# Calculated band gaps of crystals that contain magnesium

This table collects 12 crystals that contain magnesium together with their band gaps. The values come from calculations with revPBE, run in FLEUR. Keep in mind that the structures were first relaxed with PBE, and only then were the values calculated with another method. The mean atomic mass is worked out from the formula, not from the calculations.

```
crystal                    mean atomic mass (u)  band gap (eV)
Ca2Mg3Si (R-3m)                              30           0.00
MgVPCl (P4/mmm)                              35           0.00
LaMgAlAu (F-43m)                             97           0.00
MgHgSe2 (P6_3mc)                             96           0.34
BaMg2Bi2 (P-3m1)                            121           0.52
MgCd2O3 (P-3m1)                              50           0.63
Mg2ZnCdO4 (P3m1)                             36           0.91
BaMg2P2 (P-3m1)                              50           1.25
Mg2Cd2Te3Se (Amm2)                           92           1.25
Mg6ZnCdO8 (P4/mmm)                           28           1.36
MgZnSe2 (P6_3mc)                             62           1.68
MgAgF3 (cubic perovskite)                    38           2.26
```

For this set of crystals, there is no clear link between the band gap and the mean atomic mass.